# Overview of the calculated mean nearest-neighbour distance and formation energy of crystals of space group Pmn2_1

Listed below are the mean nearest-neighbour distance and formation energy of 14 crystals of space group Pmn2_1, as calculated with MACE-MPA-0 in MACE.

| crystal | mean nearest-neighbour distance (Å) | formation energy (eV/atom) |
|---|---|---|
| Sc2ZrPbO6 | 2.14 | −3.081 |
| Cs2InAuBr6 | 2.85 | −1.199 |
| AgIrGe2 | 2.51 | −0.015 |
| ZrRuN | 2.12 | −0.644 |
| Ni4SiGe | 2.35 | −0.429 |
| CoPtSi2 | 2.34 | −0.607 |
| Al2CoCu | 2.48 | −0.336 |
| FeNiSi2 | 2.27 | −0.492 |
| HfTiO4 | 1.91 | −3.410 |
| Mn2PtRuP2 | 2.36 | −0.507 |
| CoPdGe2 | 2.41 | −0.292 |
| CoAgSn2 | 2.64 | 0.094 |
| MnCo2WP2 | 2.26 | −0.546 |
| AlCu2Sb | 2.53 | −0.018 |

The largest mean nearest-neighbour distance in the table is found for Cs2InAuBr6 (2.85 Å), and the smallest mean nearest-neighbour distance for HfTiO4 (1.91 Å). In most cases, the mean nearest-neighbour distance is larger where the formation energy is higher. Counter to the trend, Ni4SiGe shows a mean nearest-neighbour distance of 2.35 Å, which is smaller than the 2.85 Å found for Cs2InAuBr6, even though Ni4SiGe has the higher formation energy (−0.429 eV/atom against −1.199 eV/atom).